Listed below are 7 point defects in crystals that contain zirconium together with their maximum shift of a host atom, outward shift of the neighbours and defect formation energy. Each value comes from a calculation with r2SCAN+D3(BJ) in VASP.

| crystal | crystal structure | defect | max. shift of a host atom (Å) | mean outward shift of neighbours (Å) | defect formation energy (eV) |
|---|---|---|---|---|---|
| ZrHf2Se2S4 | C2/m | Se-on-Hf antisite, cell of 27 atoms | 0.09 | 0.003 | 6.06 |
| ZrHfTe2S2 | Pm | Zr vacancy, cell of 23 atoms | 0.19 | 0.052 | 5.61 |
| ZrHfSeS3 | P3m1 | S vacancy (site 2 of 3), cell of 23 atoms | 0.08 | 0.080 | 4.72 |
| ZrCl3 | P6_3/mcm | Cl vacancy, cell of 23 atoms | 0.12 | 0.112 | 4.58 |
| ZrBrN | Pmmn | Br vacancy, cell of 23 atoms | 0.11 | 0.054 | 4.23 |
| ZrHfTe2Se2 | P-3m1 | Se vacancy, cell of 23 atoms | 0.10 | 0.101 | 4.20 |
| ZrTaS4 | P2/m | Ta-on-Zr antisite, cell of 24 atoms | 0.12 | -0.059 | 1.83 |

The defect formation energy does not follow the maximum shift of a host atom in any clear way across this set. Of the crystals in the table, the Se-on-Hf antisite in ZrHf2Se2S4 has the highest defect formation energy, at 6.06 eV, and the Ta-on-Zr antisite in ZrTaS4 has the lowest, at 1.83 eV.

The defects are neutral, and their energies are given for atoms exchanged with the pure elements.